Distance to the site's neighbours and change in volume per atom of point defects in crystals that contain arsenic from calculation

Here you find 12 point defects in crystals that contain arsenic with their distance to the site's neighbours and change in volume per atom, each calculated with LDA in Quantum ESPRESSO.

```
crystal,crystal structure,defect,mean distance to neighbours (Å),change in volume (%)
GaIn2AsP2,P3m1,"Pb-doped, cell of 24 atoms",2.70,3.610
GaIn5As3N3,P31m,"Sb-doped, cell of 36 atoms",2.68,1.127
NiAs2,Pnnm,25% Mn,2.30,-1.862
Al2In2As3P,Pm,25% Pb,2.75,2.554
As,R-3m,"12.5% Pb, +2.4% biaxial strain in the (0001) plane",2.75,6.861
AlGaIn2As4,R3m,"Hg-doped, cell of 32 atoms",2.58,0.906
Ga4AsN3,P3m1,"Ge-doped, cell of 32 atoms",2.33,-0.609
GaInSbAs,R3m,"25% Zn, +1.5% biaxial strain in the (0001) plane",2.56,0.022
InAs,zinc blende,25% Mn,2.39,-6.605
AlGa2AsP2,P3m1,25% Sn,2.62,5.659
Al2InAsN2,I-4m2,"Fe-doped, cell of 30 atoms",2.02,-2.580
B2SbAs,R3m,25% S,2.13,-0.698
```

Sort the table by change in volume per atom, and the distance to the site's neighbours mostly increases along with it. B2SbAs with 25% S does not fit this tendency: its change in volume per atom is larger than that of InAs with 25% Mn (-0.698 % against -6.605 %), yet its distance to the site's neighbours is smaller, 2.13 Å against 2.39 Å. As with 12.5% Pb has the largest change in volume per atom in the table, 6.861 %, and InAs with 25% Mn has the smallest, -6.605 %. The mean change in volume per atom is 3.941 % for the 3 crystals that contain phosphorus and -0.382 % for the rest.